The table below lists the calculated maximum atomic spin moment and gap between filled and empty levels of 6 point defects in crystals that contain germanium. All values were obtained with PBEsol+D3 in SIESTA. Before these calculations, all structures were relaxed with PBE.

\begin{tabular}{lrrrr}
\hline
crystal & crystal structure & defect & max. spin moment of an atom (μB) & gap between filled and empty levels (eV) \\
\hline
ZnGeO3 & R-3 & Ga-doped, cell of 40 atoms & 0.085 & 0.00 \\
Ge3N4 & I-43d & N vacancy, cell of 27 atoms & 0.148 & 0.00 \\
Si2GeN4 & Pm & Ge vacancy (site 2 of 2), cell of 27 atoms & 0.718 & 0.00 \\
SiGeO4 & I-4 & Ga-doped, cell of 30 atoms & 0.218 & 0.00 \\
In2Ge2O7 & C2/m & 14.3\% N & 0.740 & 0.42 \\
GeO2 & P4\_32\_12 & Ge vacancy, cell of 23 atoms & 0.952 & 1.08 \\
\hline
\end{tabular}

The largest maximum atomic spin moment in the table belongs to the Ge vacancy in GeO2, at 0.952 μB, and the smallest to Ga-doped ZnGeO3, at 0.085 μB. When the crystals are compared pairwise, the one with the larger gap between filled and empty levels mostly has the larger maximum atomic spin moment too.